Mean nearest-neighbour distance, Fermi velocity and density of states near the Fermi level of crystals of four elements

For 11 crystals of four elements, the mean nearest-neighbour distance, Fermi velocity and density of states near the Fermi level were calculated with LDA using CP2K 2026.2. The results are collected in the following table.

| crystal | structure | mean nearest-neighbour distance (Å) | mean Fermi velocity (×10⁵ m/s) | DOS within 0.2 eV of the Fermi level (states/eV per atom) |
|---|---|---|---|---|
| ZnInNiBi | P3m1 | 2.5321 | 8.3 | 0.380 |
| VCuSeS | Pmm2 | 2.2672 | 2.5 | 0.444 |
| TiMoSeS | P3m1 | 2.4384 | 3.9 | 0.664 |
| SiSnPbC | R3m | 2.2034 | 9.1 | 0.313 |
| CoNiSbI | P3m1 | 2.4941 | 2.4 | 0.779 |
| CoNiAsI | P3m1 | 2.3018 | 3.1 | 0.862 |
| AlBBiAs | P3m1 | 2.2547 | 8.8 | 0.367 |
| CoNiPI | P3m1 | 2.2013 | 2.8 | 0.744 |
| MgHgTeSe | P4/mmm | 2.8749 | 7.8 | 0.275 |
| CsGaSeO | Pmm2 | 2.2711 | 3.5 | 0.250 |
| GePbTeC | R3m | 2.2513 | 13.2 | 0.225 |

The density of states near the Fermi level and the Fermi velocity show a broad tendency to run in opposite directions. Crystals with a higher density of states near the Fermi level mostly have a lower Fermi velocity. The trend does not hold for all pairs. The density of states near the Fermi level of ZnInNiBi is higher than that of CsGaSeO (0.380 states/eV per atom against 0.250 states/eV per atom), but its Fermi velocity is higher (8.3 ×10⁵ m/s against 3.5 ×10⁵ m/s). Separating out the 3 crystals that contain iodine gives a mean Fermi velocity of 2.8 ×10⁵ m/s for this subset and 7.1 ×10⁵ m/s for the others.